**Comparing crystals of space group C2/m by density and formation energy**

For 10 crystals of space group C2/m we calculated the density and formation energy with r2SCAN in VASP 6.6.1, and the results are in the table below. The mean atomic mass in the table comes straight from the formula, not from the calculations.

| crystal | mean atomic mass (u) | density (g/cm³) | formation energy (eV/atom) |
|---|---|---|---|
| Sc5Al2P7 | 35.40 | 3.23 | -1.253 |
| TiNb2Al9 | 39.71 | 4.20 | -0.468 |
| VGaO4 | 30.78 | 4.50 | -2.337 |
| Mg2Ge3 | 53.30 | 4.64 | 0.093 |
| Ti5MoC6 | 33.95 | 5.56 | -0.904 |
| YAlGa2N4 | 38.92 | 5.94 | -0.857 |
| Pb4TeSe2S | 143.30 | 7.93 | -0.618 |
| MgZn3W4N8 | 66.74 | 11.26 | -0.599 |
| Hf3Ti2TaN6 | 74.68 | 11.50 | -1.815 |
| HfTa3C4 | 96.17 | 13.99 | -0.865 |

On the whole, the density and the mean atomic mass go up together: a higher density tends to come with a higher mean atomic mass. Ti5MoC6 and TiNb2Al9 go the other way. Although the density of Ti5MoC6 (5.56 g/cm³) is higher than that of TiNb2Al9 (4.20 g/cm³), the mean atomic mass of Ti5MoC6 (33.95 u) is lower than that of TiNb2Al9 (39.71 u).

Although the atoms in TiNb2Al9 are heavier than those in Ti5MoC6, TiNb2Al9 is less dense because each atom takes up more space: 15.69 Å³ compared with 10.14 Å³. The density ranges from 3.23 g/cm³ for Sc5Al2P7 up to 13.99 g/cm³ for HfTa3C4.